Calculated gap between filled and empty levels and maximum atomic spin moment for point defects in crystals that contain sulfur

The table below lists the gap between filled and empty levels and maximum atomic spin moment of 10 point defects in crystals that contain sulfur, all calculated with HSE06 in the unnamed plane-wave code. Before these calculations, the crystal structures had been relaxed with PBEsol.

\begin{tabular}{lrrrr}
\hline
crystal & crystal structure & defect & gap between filled and empty levels (eV) & max. spin moment of an atom (μB) \\
\hline
Zn3HgS4 & P-4m2 & Cu-doped, +1.2\% biaxial strain in the (001) plane, cell of 32 atoms & 0.000 & 0.310 \\
PbS & rock salt & S-on-Pb antisite, cell of 32 atoms & 0.082 & 0.475 \\
Fe2TeSO8F2 & C2 & O interstitial, cell of 29 atoms & 3.400 & 4.057 \\
Bi2SO2 & I4/mmm & Bi vacancy, cell of 24 atoms & 0.000 & 0.507 \\
CdSO4 & Pmn2\_1 & N-doped, cell of 24 atoms & 2.612 & 0.504 \\
FeAg2SnS4 & Fmm2 & Ge-doped, cell of 32 atoms & 1.484 & 3.401 \\
SiSnSe2S2 & C2 & 25\% Cl & 0.814 & 0.168 \\
SnS2 & I4\_1/amd & Fe-doped, cell of 24 atoms & 1.334 & 2.356 \\
MgIn2S4 & spinel & Na-doped, cell of 28 atoms & 0.000 & 0.111 \\
ZnCdSeS & Pmm2 & Mn-doped, +0.75\% biaxial strain in the (100) plane, cell of 32 atoms & 1.927 & 4.259 \\
\hline
\end{tabular}

Now compare gap between filled and empty levels with maximum atomic spin moment. On the whole, the crystals with a larger gap between filled and empty levels are also the ones whose maximum atomic spin moment is larger. An exception appears with SiSnSe2S2 with 25% Cl and the Bi vacancy in Bi2SO2. Although SiSnSe2S2 with 25% Cl has the larger gap between filled and empty levels (0.814 eV against 0.000 eV), its maximum atomic spin moment of 0.168 μB is smaller than the 0.507 μB of the Bi vacancy in Bi2SO2. If we pick out the 3 crystals that contain oxygen, their mean gap between filled and empty levels is 2.004 eV, compared with 0.806 eV for the remaining ones.